# Point defects in crystals that contain sulfur and their calculated maximum atomic spin moment and gap between filled and empty levels

Let's start with the table. It holds the maximum atomic spin moment and gap between filled and empty levels of 7 point defects in crystals that contain sulfur, all computed with PBE+D3 in SIESTA 5.4.2. The geometry of each crystal comes from an earlier relaxation with PBE.

| crystal | crystal structure | defect | max. spin moment of an atom (μB) | gap between filled and empty levels (eV) |
|---|---|---|---|---|
| GaS | – | S-on-Ga antisite, sheet, cell of 36 atoms | 0.5 | 0.14 |
| Ga2CdS4 | I-4 | Cd vacancy, cell of 34 atoms | 0.4 | 0.00 |
| SiGeS4 | I-4 | B-doped, cell of 30 atoms | 0.2 | 0.00 |
| Ga2SeS | – | Ga vacancy (next to 1 Ga, 2 S and 1 Se), sheet, cell of 35 atoms | 0.2 | 0.10 |
| Cs2Na2TeS | P4mm | Sb-doped, cell of 24 atoms | 0.7 | 0.02 |
| ZnIn2S4 | – | Zn vacancy, sheet, cell of 27 atoms | 0.6 | 0.00 |
| ZnGa2S4 | I-4 | Pb-doped, cell of 35 atoms | 0.2 | 0.22 |

In this table there is no clear connection between the gap between filled and empty levels and the maximum atomic spin moment. The 4 crystals that contain gallium have a mean maximum atomic spin moment of 0.3 μB. For the rest, the mean is 0.5 μB.